For 15 crystals that contain strontium, the Poisson's ratio and elastic constant C12 were calculated with MACE-MPA-0 using MACE, and the results are collected below.

| crystal | structure | Poisson's ratio | C12 (GPa) |
|---|---|---|---|
| SrAl2SnO6 | P4/mmm | 0.36 | 156.97 |
| SrTi3O6 | P4/mmm | 0.43 | 147.72 |
| SrCaRu2O6 | Fm-3m | 0.36 | 140.48 |
| SrCaO4 | I422 | 0.35 | 124.66 |
| SrTi2SnO6 | Fm-3m | 0.28 | 119.04 |
| BaSrHf2O6 | Fm-3m | 0.25 | 84.76 |
| Sr2TaInO6 | P4/mmm | 0.28 | 80.97 |
| Sr3Zr2SnO9 | P4/mmm | 0.26 | 72.88 |
| Sr3Ta2SnO9 | P4/mmm | 0.28 | 65.39 |
| Sr2TiMoS6 | I4/m | 0.33 | 58.35 |
| SrAlSn | P6_3/mmc | 0.23 | 33.97 |
| SrMgCuAs2 | P3m1 | 0.28 | 32.06 |
| SrSn3 | Cu3Au type | 0.27 | 26.57 |
| Sr2CaTe3 | P-3m1 | 0.24 | 18.30 |
| Cs5Sr2As3 | I4/mmm | 0.24 | 14.39 |

The Poisson's ratio ranges from 0.23 for SrAlSn up to 0.43 for SrTi3O6. Crystals with a higher elastic constant C12 mostly have a higher Poisson's ratio as well.

BaSrHf2O6 does not fit this tendency. Its elastic constant C12 is higher than that of SrMgCuAs2 (84.76 GPa against 32.06 GPa), yet its Poisson's ratio is lower (0.25 against 0.28). Likewise, SrTi2SnO6 does not follow the pattern relative to Sr2TiMoS6. Its elastic constant C12 is higher (119.04 GPa, compared with 58.35 GPa for Sr2TiMoS6), and yet its Poisson's ratio of 0.28 is lower than the value of 0.33 for Sr2TiMoS6.